Crystals of space group P-62m: maximum zone-centre phonon frequency without LO shift, lattice parameter c and birefringence

The table below lists the maximum zone-centre phonon frequency without LO shift, lattice parameter c and birefringence of 6 crystals of space group P-62m, all calculated with PBE in VASP.

| crystal | max. phonon at Γ, no LO shift (cm⁻¹) | c (Å) | birefringence, extraordinary less ordinary index |
|---|---|---|---|
| Ba2H3NO6 | 3693.02 | 3.8554 | -0.0464 |
| LiO | 861.29 | 3.9962 | 0.3028 |
| NaO | 827.93 | 4.5081 | 0.1386 |
| KO | 815.99 | 5.1407 | 0.0676 |
| Mg4PCl5 | 367.72 | 5.1526 | 0.0865 |
| Mg4PBr5 | 370.06 | 5.4630 | 0.1313 |

For the crystals listed, the birefringence and the lattice parameter c appear to vary independently of each other. In this set, LiO stands at the top in birefringence, with 0.3028, and Ba2H3NO6 at the bottom, with -0.0464.